The band gap, bulk modulus, elastic constant C44 and maximum zone-centre phonon frequency without LO shift were calculated for 18 crystals of space group P-3m1. The method is r2SCAN. The program is the unnamed code.

<table>
<tr><th>crystal</th><th>band gap (eV)</th><th>bulk modulus (GPa)</th><th>C44 (GPa)</th><th>max. phonon at Γ, no LO shift (cm⁻¹)</th></tr>
<tr><td>K3NaSe2O8</td><td>4.704</td><td>34.29</td><td>16.8</td><td>929.5</td></tr>
<tr><td>ScGaCu2O4</td><td>1.393</td><td>158.62</td><td>25.8</td><td>752.7</td></tr>
<tr><td>Ba2SrF6</td><td>7.301</td><td>64.33</td><td>28.6</td><td>323.5</td></tr>
<tr><td>KTiS2</td><td>0.000</td><td>61.22</td><td>35.2</td><td>387.9</td></tr>
<tr><td>AlGaCu2O4</td><td>1.718</td><td>181.55</td><td>36.8</td><td>794.6</td></tr>
<tr><td>NiAgSn2</td><td>0.000</td><td>88.80</td><td>48.3</td><td>206.0</td></tr>
<tr><td>InAuPd2</td><td>0.000</td><td>127.34</td><td>53.5</td><td>214.5</td></tr>
<tr><td>PdPtSn2</td><td>0.000</td><td>128.54</td><td>61.5</td><td>205.6</td></tr>
<tr><td>Ru2W</td><td>0.000</td><td>308.00</td><td>68.9</td><td>218.5</td></tr>
<tr><td>Nb2Mo</td><td>0.000</td><td>200.79</td><td>74.3</td><td>199.3</td></tr>
<tr><td>Y2InN3</td><td>1.704</td><td>172.37</td><td>84.1</td><td>576.6</td></tr>
<tr><td>LaSc2N3</td><td>0.181</td><td>170.20</td><td>112.5</td><td>593.0</td></tr>
<tr><td>Ba3ZrHf2O9</td><td>4.011</td><td>168.44</td><td>114.1</td><td>790.9</td></tr>
<tr><td>TaMo2</td><td>0.000</td><td>250.37</td><td>119.0</td><td>230.5</td></tr>
<tr><td>LaScAl2O6</td><td>4.003</td><td>180.31</td><td>126.6</td><td>864.8</td></tr>
<tr><td>Hf2NbCN2</td><td>0.000</td><td>281.13</td><td>211.5</td><td>648.0</td></tr>
<tr><td>Hf2TaC2N</td><td>0.000</td><td>282.59</td><td>217.6</td><td>639.5</td></tr>
<tr><td>Hf2TaC3</td><td>0.000</td><td>276.70</td><td>226.9</td><td>661.8</td></tr>
</table>

The elastic constant C44 is highest for Hf2TaC3 (226.9 GPa) and lowest for K3NaSe2O8 (16.8 GPa). The elastic constant C44 and the bulk modulus tend to rise together. A higher elastic constant C44 mostly goes with a higher bulk modulus. The tendency does not hold for LaScAl2O6 and Ru2W. The elastic constant C44 of LaScAl2O6 is higher (126.6 GPa, against 68.9 GPa for Ru2W). Its bulk modulus is lower (180.31 GPa, against 308.00 GPa). Split the table into the 3 crystals that contain carbon and the rest. The mean elastic constant C44 is 218.7 GPa for the first group and 67.1 GPa for the second.